For 7 crystals that contain selenium we calculated the minimum direct gap and effective hole mass with LDA in CP2K 2026.2, and the results are in the table below. The crystal structures had been relaxed with PBE+D3(BJ) before these calculations. The mean atomic mass is not a calculated result. It follows directly from the formula.

```
crystal      structure  minimum direct gap (eV)  hole mass (mₑ)  mean atomic mass (u)
Sb2Se3            Pnma                    0.748            0.40                    96
In2SeS           P-3m1                    0.308            0.11                    85
Ga3In5Se6S2       P3m1                    0.296            0.12                    83
Mo4Se7S             Cm                    1.115            0.85                    81
Ga3Se2S             Cm                    0.713            0.21                    67
Mo2SeS3           P2/m                    1.285            0.76                    61
Al8Se5S3          P3m1                    2.067            0.44                    44
```

There is a rough trend that the minimum direct gap is larger where the effective hole mass is larger. The trend breaks for Mo4Se7S and Al8Se5S3. Mo4Se7S has an effective hole mass of 0.85 mₑ and Al8Se5S3 one of 0.44 mₑ, yet the minimum direct gap is 1.115 eV for Mo4Se7S and 2.067 eV for Al8Se5S3, so smaller for Mo4Se7S.